**Crystals of space group I4/mmm that contain sulfur: calculated elastic constant C12, Young's modulus and elastic constant C11**

The table lists the elastic constant C12, Young's modulus and elastic constant C11 of 15 crystals of space group I4/mmm that contain sulfur, calculated with PBEsol in VASP.

\begin{tabular}{lrrr}
\hline
crystal & C12 (GPa) & Young's modulus (GPa) & C11 (GPa) \\
\hline
MgPb2SeS2 & 52.0 & 57 & 97.87 \\
TlCu2S2 & 34.6 & 56 & 97.77 \\
SnPb2S3 & 62.1 & 83 & 101.17 \\
Sn4PbS5 & 65.1 & 81 & 103.86 \\
TlNi2S2 & 49.8 & 54 & 96.93 \\
SnPb2SeS2 & 60.8 & 79 & 98.08 \\
Na6SeS2 & 17.1 & 43 & 50.83 \\
Li6SeS2 & 17.8 & 74 & 81.47 \\
K6SeS2 & 14.3 & 25 & 31.36 \\
BaCu2S2 & 31.3 & 92 & 146.63 \\
Ba2HfSe2S2 & 30.5 & 78 & 132.21 \\
Pb5Se3S2 & 58.9 & 79 & 95.82 \\
Pb3SeS2 & 61.1 & 81 & 99.34 \\
SnPb4Se2S3 & 61.3 & 78 & 96.25 \\
Pb5Se4S & 58.0 & 78 & 94.11 \\
\hline
\end{tabular}

The Young's modulus is highest for BaCu2S2 (92 GPa) and lowest for K6SeS2 (25 GPa). Where the elastic constant C11 is higher, the Young's modulus is usually higher too. MgPb2SeS2 departs from this trend. Its elastic constant C11 is higher than that of Pb5Se3S2 (97.87 GPa against 95.82 GPa), yet its Young's modulus is lower (57 GPa against 79 GPa).